Calculated density of states near the Fermi level, work function, surface energy and mean nearest-neighbour distance of films with (100) faces that contain tungsten

The density of states near the Fermi level, work function, surface energy and mean nearest-neighbour distance in this table belong to 11 films with (100) faces that contain tungsten and result from calculations with PBEsol in Quantum ESPRESSO 7.5.

| crystal | crystal structure | film | DOS within 0.2 eV of the Fermi level (states/eV per atom) | work function (eV) | surface energy (J/m²) | mean nearest-neighbour distance (Å) |
|---|---|---|---|---|---|---|
| W2Mo3(100) | C2/m | 19.2 Å | 0.681 | 4.2 | 3.4 | 2.6439 |
| W4Mo(100) | C2/m | 12.9 Å | 0.724 | 4.4 | 3.8 | 2.6225 |
| TiW(100) | Cmmm | 4.7 Å | 1.070 | 3.7 | 2.9 | 2.6064 |
| TaWMo(100) | Fmm2 | 4.8 Å | 1.406 | 4.1 | 3.8 | 2.5278 |
| VWMoSi6(100) | Fmm2 | 6.7 Å | 0.869 | 4.3 | 2.4 | 2.5192 |
| TiWSi2(100) | Imm2 | 9.3 Å | 0.532 | 4.0 | 2.4 | 2.5117 |
| WP2(100) | C2/m | 11.1 Å | 0.432 | 4.7 | 1.8 | 2.4012 |
| FeCo2WP2(100) | Pmn2_1 | 3.6 Å | 1.032 | 4.9 | 2.5 | 2.2761 |
| WMo3N2(100) | Imm2 | 8.4 Å | 0.632 | 4.1 | 2.3 | 2.0604 |
| TaWN2(100) | Pmn2_1 | 9.2 Å | 0.397 | 3.9 | 1.6 | 1.9702 |
| WMoO4(100) | Cmmm | 10.5 Å | 0.411 | 5.1 | 1.9 | 1.9419 |

Of all entries, WMoO4(100) shows the largest work function (5.1 eV) and TiW(100) the smallest (3.7 eV). The work function and the mean nearest-neighbour distance show no clear relation in this table.